## Computed shear modulus and Debye temperature of crystals of space group Amm2

For 12 crystals of space group Amm2, the shear modulus and Debye temperature were calculated at the MACE-MPA-0+D3(BJ) level in MACE 0.3.16. The results are tabulated below.

| crystal | shear modulus (GPa) | elastic Debye temperature (K) |
|---|---|---|
| RbScHf2O6 | 70.5 | 439.4 |
| MgHfTiO5 | 66.6 | 498.7 |
| Hf3Ge3N4O6 | 65.5 | 423.7 |
| Ba2TiPbO6 | 54.5 | 375.8 |
| ZnSiO3 | 44.6 | 498.9 |
| GaIn3P4 | 31.8 | 303.0 |
| Mg3CdO4 | 29.1 | 388.5 |
| In4AsP3 | 25.9 | 257.1 |
| AlIn3O4 | 24.6 | 280.7 |
| Zn3CdO4 | 23.8 | 289.6 |
| CaZn3O4 | 22.7 | 313.9 |
| GaIn3As4 | 21.7 | 221.7 |

The upper end of the shear modulus range was 70.5 GPa, for RbScHf2O6. The lower end was 21.7 GPa, for GaIn3As4. A higher Debye temperature mostly went together with a higher shear modulus. Against the tendency, CaZn3O4 shows a higher Debye temperature than In4AsP3 (313.9 K vs. 257.1 K), while its shear modulus is lower (22.7 GPa vs. 25.9 GPa). Similar Debye temperature did not mean similar shear modulus here: MgHfTiO5 and ZnSiO3 had 498.7 K and 498.9 K, but 66.6 GPa and 44.6 GPa. The mean shear modulus was 67.5 GPa among the 3 crystals that contain hafnium and 31.0 GPa among the rest.